Overview of formation energy, elastic constant C33 and Young's modulus in crystals that contain cadmium

The values below are formation energy, elastic constant C33 and Young's modulus of 6 crystals that contain cadmium, computed with LDA as implemented in SIESTA 5.4.2.

```
crystal	structure	formation energy (eV/atom)	C33 (GPa)	Young's modulus (GPa)
MgCd2F6	P-3m1	-2.9181	169	93.57
CdCuO2	P-4m2	-0.9790	137	99.13
MgCdHgSe3	P3m1	-0.6655	77	36.54
ZnCd2Se3	P3m1	-0.4829	106	45.03
InCdBiTe	R3m	-0.0827	76	42.98
Mg2CdBi2	P-3m1	-0.0624	67	20.70
```

The highest formation energy in the table belongs to Mg2CdBi2 (−0.0624 eV/atom), the lowest to MgCd2F6 (−2.9181 eV/atom). As a tendency, formation energy and elastic constant C33 move in opposite directions across these crystals. ZnCd2Se3 has a higher formation energy than MgCdHgSe3 (−0.4829 eV/atom against −0.6655 eV/atom), yet its elastic constant C33 is higher: 106 GPa against 77 GPa.